Calculated volume per atom and minimum optical phonon frequency of crystals of three elements

Calculations with MACE-MPA-0 in MACE give the volume per atom and minimum optical phonon frequency of the 17 crystals of three elements shown in the table.

```
crystal                volume per atom (Å³)  min. optical phonon at Γ (cm⁻¹)
Fe9PtSn2 (Cmmm)                        13.7                               55
Fe2PdPt (C2/m)                         14.2                              100
AlGaSe5 (I-4)                          26.0                              -42
MgAs2O5 (Cmcm)                         12.3                             -164
WTeO6 (P4/mmm)                         14.2                               34
LaPbB12 (P4/mmm)                       10.5                               62
Pb5Se3S2 (I4/mmm)                      29.1                              -46
LaYN2 (P4/mmm)                         16.9                             -178
ScVPt2 (Amm2)                          16.5                               60
VNiO3 (Cmcm)                           14.3                               72
AlPt2O4 (spinel)                       12.2                             -312
ZnGeN2 (R-3m)                          10.1                              -94
Co3NiRu4 (P4/mmm)                      12.5                              105
CoNiSn4 (P4/nmm)                       20.2                               45
GaCuPt (half-Heusler)                  16.1                              105
Mg2MnIn (Heusler)                      20.0                               63
TiNb3Ir8 (P-4m2)                       16.2                              -82
```

The minimum optical phonon frequency of LaPbB12 (62 cm⁻¹) is close to that of Mg2MnIn (63 cm⁻¹), while the volume per atom is 10.5 Å³ and 20.0 Å³ respectively. The table shows no clear relation between minimum optical phonon frequency and volume per atom. The table reports imaginary phonon frequencies with a negative sign. A structure with such a frequency is not stable in the form considered.